Transverse speed of sound, maximum zone-centre phonon frequency without LO shift and mean nearest-neighbour distance of crystals of space group R-3

The data set covers 6 crystals of space group R-3. For each of them it gives the transverse speed of sound, maximum zone-centre phonon frequency without LO shift and mean nearest-neighbour distance, calculated with SevenNet-0 using SevenNet.

| crystal | transverse speed of sound (km/s) | max. phonon at Γ, no LO shift (cm⁻¹) | mean nearest-neighbour distance (Å) |
|---|---|---|---|
| InFeO3 | 3.16 | 581 | 2.038 |
| LuGaO3 | 2.77 | 626 | 2.025 |
| Li2NbBiO6 | 3.16 | 695 | 2.009 |
| AlInO3 | 3.62 | 642 | 1.953 |
| La2SnPbO6 | 2.25 | 567 | 2.209 |
| CdSnO3 | 2.40 | 566 | 2.116 |

A larger mean nearest-neighbour distance usually comes with a lower maximum zone-centre phonon frequency without LO shift in this table, with some exceptions. Against this tendency, Li2NbBiO6 has a larger mean nearest-neighbour distance than AlInO3 (2.009 Å against 1.953 Å) but a higher maximum zone-centre phonon frequency without LO shift (695 cm⁻¹ against 642 cm⁻¹).